### Point defects in crystals that contain oxygen: maximum shift of a host atom and maximum gap near the Fermi level

VASP was used to calculate the maximum shift of a host atom and maximum gap near the Fermi level of 16 point defects in crystals that contain oxygen with r2SCAN, and the results were entered in the table.

| crystal | crystal structure | defect | max. shift of a host atom (Å) | max. gap near the Fermi level (eV) |
|---|---|---|---|---|
| YVO4 | I4_1/amd | V vacancy, cell of 35 atoms | 1.736 | 1.18 |
| Ba2SrWO6 | R-3 | W-on-Ba antisite, cell of 30 atoms | 0.831 | 1.64 |
| Li2SiO3 | Cmc2_1 | Si vacancy, cell of 35 atoms | 0.772 | 4.51 |
| Sc4S3O3 | R32 | Sc interstitial, cell of 31 atoms | 0.562 | 1.26 |
| In2CdO4 | spinel | H interstitial, cell of 29 atoms | 0.378 | 1.35 |
| KLaTi2O6 | P4/mmm | Li interstitial, cell of 41 atoms | 0.349 | 2.43 |
| MgMnO2 | C2/m | Mn vacancy, cell of 31 atoms | 0.267 | 1.26 |
| Mg2Zn2CdO5 | Cm | Mg vacancy (site 2 of 2), cell of 29 atoms | 0.259 | 1.57 |
| ZrHfO4 | P-4m2 | Zr vacancy, cell of 47 atoms | 0.229 | 3.24 |
| TaNb3Al4O16 | Immm | Nb-on-Al antisite (site 2 of 2), cell of 24 atoms | 0.181 | 1.80 |
| HfSn3O8 | Pmmm | Sn vacancy (site 3 of 3), cell of 23 atoms | 0.152 | 2.16 |
| PbHBrO | Pnma | Pb-on-Br antisite, cell of 32 atoms | 0.145 | 1.36 |
| ZrHfTi2O8 | P2 | Hf-on-Ti antisite (site 1 of 2), cell of 24 atoms | 0.136 | 3.56 |
| ZrHfN2O | Cm | N vacancy (site 4 of 6), cell of 29 atoms | 0.092 | 1.12 |
| SiO2 | P4_2/mnm | O vacancy, cell of 23 atoms | 0.080 | 4.24 |
| Al2CO | P-6m2 | O vacancy, cell of 31 atoms | 0.060 | 1.77 |

The largest maximum gap near the Fermi level was calculated for the Si vacancy in Li2SiO3, at 4.51 eV, and the smallest maximum gap near the Fermi level for the N vacancy in ZrHfN2O, at 1.12 eV. No clear relation between the maximum shift of a host atom and the maximum gap near the Fermi level appeared in this table.